The lattice parameters a shown here for 12 crystals of space group P-4m2 were obtained by calculation, with r2SCAN+SOC as the method and the unnamed code as the program. Unlike the other columns, the mean atomic mass needs no calculation beyond the chemical formula.

```
crystal,a (Å),mean atomic mass (u)
ZrHf3O8,3.582,62.9
Hf3TiO8,3.529,59.3
Ga2SbAs,4.175,84.0
HfSnO4,3.563,60.2
Al3AgAs2Se2,3.991,62.1
Al2W5Mo,4.980,133.6
HfTiO4,3.478,48.4
TaAl2W5,5.006,144.3
ZnSnSb2,4.486,106.9
ZrHfO4,3.588,55.6
ZnSnP2,4.003,61.5
NbAl2W5,5.016,133.3
```

As a rule, though not a strict one, the crystals with a higher mean atomic mass are also those with a larger lattice parameter a. ZrHf3O8 does not fit this tendency: its mean atomic mass is higher than that of ZnSnP2 (62.9 u against 61.5 u), yet its lattice parameter a is smaller (3.582 Å against 4.003 Å). Likewise, when we compare HfSnO4 with ZrHfO4, HfSnO4 has the higher mean atomic mass of the two, at 60.2 u versus 55.6 u, whereas its lattice parameter a, 3.563 Å, is smaller than that of ZrHfO4, which is 3.588 Å.